For each of 18 crystals that contain tantalum, the table shows the formation energy and volume per atom. These figures were computed with PBE, using VASP.

```
crystal      structure  formation energy (eV/atom)  volume per atom (Å³)
TaIn3            Fm-3m                        0.68                 23.00
TaWAs4            Cmmm                        0.03                 16.62
Ta2Co9W          P-3m1                       -0.18                 11.85
TaVTe8            P422                       -0.21                 29.83
TaNb2Ru3        P4/mmm                       -0.24                 16.01
HfTiTaAl9         Fmm2                       -0.37                 16.40
TaNbMo2As4          Pm                       -0.38                 17.25
TiTa2Si4Ge2       C222                       -0.43                 15.08
TaNbAl2Fe4        R-3m                       -0.44                 12.88
TaNbP2          P4/mmm                       -0.54                 16.25
TaNb2P3           Immm                       -0.56                 16.46
TaAlCoRh          P4mm                       -0.58                 13.82
TaAlRu2        Heusler                       -0.73                 14.77
TiTa3C4           Pmmm                       -0.75                 10.99
Hf2TaC3           Immm                       -0.93                 12.03
TaNb2N3           Cmcm                       -1.12                 10.73
TaBO4         I4_1/amd                       -2.69                  9.08
Ba3Hf2TaO9      P4/mmm                       -3.20                 14.58
```

Among these crystals, TaVTe8 has the largest volume per atom (29.83 Å³) and TaBO4 the smallest volume per atom (9.08 Å³). The formation energy mostly follows the volume per atom. A larger volume per atom usually comes with a higher formation energy. TaNb2P3 and Ta2Co9W go against this. Although TaNb2P3 has the larger volume per atom of the two (16.46 Å³ and 11.85 Å³), its formation energy of -0.56 eV/atom is lower than the -0.18 eV/atom of Ta2Co9W. Ba3Hf2TaO9 and TiTa3C4 also go against the tendency. Ba3Hf2TaO9 has the larger volume per atom (14.58 Å³ against 10.99 Å³), yet its formation energy is lower than that of TiTa3C4: -3.20 eV/atom against -0.75 eV/atom. The volume per atom of TaAlRu2 is 14.77 Å³, close to the 14.58 Å³ of Ba3Hf2TaO9. The formation energy, however, is -0.73 eV/atom for TaAlRu2 and -3.20 eV/atom for Ba3Hf2TaO9.

Calculated volumes from PBE are usually somewhat larger than measured, so the densities are somewhat too low.